We calculated the mean nearest-neighbour distance, minimum optical phonon frequency and formation energy of 6 crystals of space group Pmmm. The method was PBEsol, and the runs were done in the unnamed code.

| crystal | mean nearest-neighbour distance (Å) | min. optical phonon at Γ (cm⁻¹) | formation energy (eV/atom) |
|---|---|---|---|
| NbW2Mo | 2.742 | 155 | -0.079 |
| Zn2NiCu | 2.518 | 134 | -0.179 |
| Co2NiRuSi8 | 2.314 | 109 | -0.505 |
| Co2PdRuSi8 | 2.322 | 84 | -0.470 |
| Co2PtRuSi8 | 2.325 | 80 | -0.511 |
| Zr3HfS8 | 2.668 | -329 | -1.343 |

In the table, NbW2Mo has the highest minimum optical phonon frequency. That value is 155 cm⁻¹. At the other end sits Zr3HfS8, with -329 cm⁻¹. Now compare the formation energy with the minimum optical phonon frequency. Crystals whose formation energy is higher mostly have a higher minimum optical phonon frequency too. This is a tendency, not a strict rule.

Not every pair follows this. For Co2PdRuSi8, the formation energy is -0.470 eV/atom, above the -0.505 eV/atom of Co2NiRuSi8. But the minimum optical phonon frequency of Co2PdRuSi8 is 84 cm⁻¹, which is lower than the 109 cm⁻¹ of Co2NiRuSi8. Now follow one group down the periodic table: Co2NiRuSi8 109 cm⁻¹, Co2PdRuSi8 84 cm⁻¹, Co2PtRuSi8 80 cm⁻¹. Only one element changes. The minimum optical phonon frequency falls at each step. The table lists the phonon frequencies. Any negative value in it is really an imaginary frequency. Where one shows up, the structure is not stable in this form.